The following values of minimum direct gaps were calculated for 12 crystals of space group Cm that contain oxygen with RPBE, using GPAW 26.7.0. Prior to these calculations, the structures were relaxed with PBEsol. No calculation is involved in the mean atomic mass, which is determined by the formula.

| crystal | minimum direct gap (eV) | mean atomic mass (u) |
|---|---|---|
| TaNbO5 | 2.90 | 50.55 |
| Ta3VO10 | 0.88 | 53.84 |
| ScGaO3 | 3.27 | 32.54 |
| AlGaIn2O6 | 1.69 | 42.23 |
| HfIn2GeO7 | 2.75 | 53.89 |
| ScAlGaInO6 | 3.01 | 35.25 |
| In2GeSnO7 | 2.01 | 48.45 |
| Cs3Rb5O4 | 0.69 | 74.17 |
| AlGa2InO6 | 2.42 | 37.72 |
| AlGa3O6 | 2.89 | 33.21 |
| In2SiGeO7 | 2.78 | 40.21 |
| AlGaO3 | 3.46 | 28.94 |

As a rule, though with exceptions, the crystals with a higher mean atomic mass have a smaller minimum direct gap. The tendency does not hold for TaNbO5 and AlGa2InO6. Although TaNbO5 has the higher mean atomic mass, 50.55 u compared with 37.72 u, its minimum direct gap of 2.90 eV is larger than the 2.42 eV of AlGa2InO6. The tendency also fails for HfIn2GeO7 relative to AlGaIn2O6. With a higher mean atomic mass of 53.89 u compared with 42.23 u, HfIn2GeO7 nevertheless shows a larger minimum direct gap, 2.75 eV against 1.69 eV. The largest minimum direct gap in the table belongs to AlGaO3, at 3.46 eV. The smallest minimum direct gap belongs to Cs3Rb5O4, at 0.69 eV. Although Ta3VO10 and HfIn2GeO7 differ little in mean atomic mass, with 53.84 u and 53.89 u, the minimum direct gap is 0.88 eV for Ta3VO10 and 2.75 eV for HfIn2GeO7. Crystals that contain gallium, 6 in number, average a minimum direct gap of 2.79 eV. The rest average 2.00 eV.